The table below lists the distance to the site's neighbours and change in volume per atom of 10 point defects in crystals that contain germanium, all of which I calculated with PBE in CP2K.

| crystal | crystal structure | defect | mean distance to neighbours (Å) | change in volume (%) |
|---|---|---|---|---|
| GeSn | zinc blende | Al-doped, cell of 32 atoms | 2.5349 | −1.5 |
| SiGeSn2 | P3m1 | 25% In | 2.8186 | −1.1 |
| Si5GeSn4 | R3m | 6.67% P | 2.5666 | 0.1 |
| Si3Ge4Sn | P-43m | Ga-doped, cell of 32 atoms | 2.4938 | 0.6 |
| Ge | diamond | 1.85% As | 2.5614 | 0.9 |
| Ge7Pb | P3m1 | In-doped, cell of 32 atoms | 2.6232 | 1.3 |
| Si4Ge7Sn | P3m1 | As-doped, cell of 36 atoms | 2.5645 | 1.4 |
| SiGe3 | P-4m2 | In-doped, cell of 32 atoms | 2.6074 | 2.0 |
| Si3Ge | Pm | In-doped, cell of 24 atoms | 2.5608 | 2.1 |
| SiGe | R3m | 20% Ga | 2.4634 | 2.1 |

Of all the crystals in the table, SiGeSn2 with 25% In has the largest distance to the site's neighbours (2.8186 Å) and SiGe with 20% Ga the smallest (2.4634 Å). The change in volume per atom and the distance to the site's neighbours do not seem to be related in any clear way here.